Reading a table of oxygen interstitials: defect formation energy, maximum shift of a host atom and density of states near the Fermi level

We begin with a table of 7 oxygen interstitials, giving the defect formation energy, maximum shift of a host atom and density of states near the Fermi level of each as calculated with PBE+D3(BJ) in the program VASP.

| crystal | crystal structure | defect | defect formation energy (eV) | max. shift of a host atom (Å) | DOS within 0.4 eV of the Fermi level (states/eV per atom) |
|---|---|---|---|---|---|
| NbWTeSe3 | P3m1 | O interstitial, cell of 25 atoms | -0.7 | 1.091 | 0.27 |
| TaW3Se4S4 | P3m1 | O interstitial, cell of 37 atoms | -0.7 | 1.366 | 0.20 |
| TiS2 | CdI2 type | O interstitial, cell of 28 atoms | -0.3 | 0.781 | 0.18 |
| HfTiSe4 | P-3m1 | O interstitial, cell of 25 atoms | -1.0 | 1.048 | 0.17 |
| Nb2PdS3O3 | Cm | O interstitial, cell of 28 atoms | -0.7 | 0.570 | 0.13 |
| NbW2MoSe8 | Pmm2 | O interstitial, cell of 25 atoms | -0.3 | 0.500 | 0.09 |
| SnO | P4/nmm | O interstitial, +0.5% biaxial strain in the (001) plane, cell of 33 atoms | 1.1 | 0.414 | 0.02 |

The maximum shift of a host atom and the density of states near the Fermi level broadly rise together: the crystals with a larger maximum shift of a host atom are, for the most part, those with a higher density of states near the Fermi level. Compare the O interstitial in TaW3Se4S4 with the O interstitial in NbWTeSe3: the O interstitial in TaW3Se4S4 has the larger maximum shift of a host atom, 1.366 Å as against 1.091 Å, and yet its density of states near the Fermi level (0.20 states/eV per atom) is lower than that of the O interstitial in NbWTeSe3 (0.27 states/eV per atom). Of the crystals listed, 4 contain selenium. Their mean maximum shift of a host atom is 1.001 Å, against 0.588 Å for the others. No crystal in the table exceeds the maximum shift of a host atom of the O interstitial in TaW3Se4S4, which is 1.366 Å, and none falls below that of the O interstitial in SnO, which is 0.414 Å. Each defect is neutral, and its energy is given for atoms exchanged with the pure elements.